Below you'll find Fermi velocity and density of states near the Fermi level for 8 crystals that contain silicon. These are calculated values. I used VASP with LAK. The structures were relaxed with LDA before these calculations. The mean atomic mass is not a result of the runs. It comes from the formula.

| crystal | mean atomic mass (u) | mean Fermi velocity (×10⁵ m/s) | DOS within 0.2 eV of the Fermi level (states/eV per atom) |
|---|---|---|---|
| VSi (Cmmm) | 39.51 | 5.0 | 0.61 |
| TiVSi2 (Pmmm) | 38.74 | 4.2 | 0.59 |
| TaCoNiSi (P4mm) | 81.67 | 2.6 | 0.52 |
| ZrTiSi2 (Pmmm) | 48.82 | 5.3 | 0.44 |
| HfTiSi2 (Pmmm) | 70.63 | 5.2 | 0.43 |
| ZrSi (Cmmm) | 59.65 | 5.6 | 0.39 |
| HfSi (Cmmm) | 103.29 | 6.0 | 0.38 |
| TaSi (Cmmm) | 104.52 | 9.0 | 0.36 |

The highest Fermi velocity in the table belongs to TaSi (9.0 ×10⁵ m/s). The lowest belongs to TaCoNiSi (2.6 ×10⁵ m/s). Density of states near the Fermi level and Fermi velocity tend to go opposite ways. Where the density of states near the Fermi level is higher, the Fermi velocity is usually lower. Compare VSi with TaCoNiSi. VSi has a higher density of states near the Fermi level (0.61 states/eV per atom against 0.52 states/eV per atom). Its Fermi velocity, though, is higher: 5.0 ×10⁵ m/s against 2.6 ×10⁵ m/s.